For this comparison I took 11 zinc-doped crystals that contain gold and calculated their distance to the site's neighbours and change in volume per atom with PBEsol, using the unnamed plane-wave code.

| crystal | crystal structure | defect | mean distance to neighbours (Å) | change in volume (%) |
|---|---|---|---|---|
| CuAuSn2 | P3m1 | Zn-doped, cell of 36 atoms | 2.734 | 0.8 |
| Ag2Au7 | P-31m | Zn-doped, cell of 27 atoms | 2.841 | −0.5 |
| CuAu | P4/mmm | Zn-doped, cell of 32 atoms | 2.746 | 0.4 |
| AuSn | NiAs type | Zn-doped, cell of 32 atoms | 2.813 | −0.3 |
| TiAu2 | I4/mmm | Zn-doped, cell of 27 atoms | 2.780 | −0.4 |
| Ni7Au | Fm-3m | Zn-doped, cell of 32 atoms | 2.457 | −1.5 |
| InAuGe2N4 | I-4 | Zn-doped, cell of 32 atoms | 2.117 | −1.0 |
| Ni2CuAu3Sn2 | Amm2 | Zn-doped, cell of 32 atoms | 2.670 | 0.7 |
| TiAu | P4/nmm | Zn-doped, cell of 32 atoms | 2.943 | −0.5 |
| Al2Au | antifluorite | Zn-doped, cell of 48 atoms | 2.571 | −0.3 |
| Cs2CuAuO2 | C2/m | Zn-doped, cell of 36 atoms | 1.820 | 0.8 |

Zn-doped TiAu has the largest distance to the site's neighbours here (2.943 Å), while Zn-doped Cs2CuAuO2 sits at the other end with 1.820 Å. The change in volume per atom tells me little about the distance to the site's neighbours here. The two do not seem to be related in any clear way.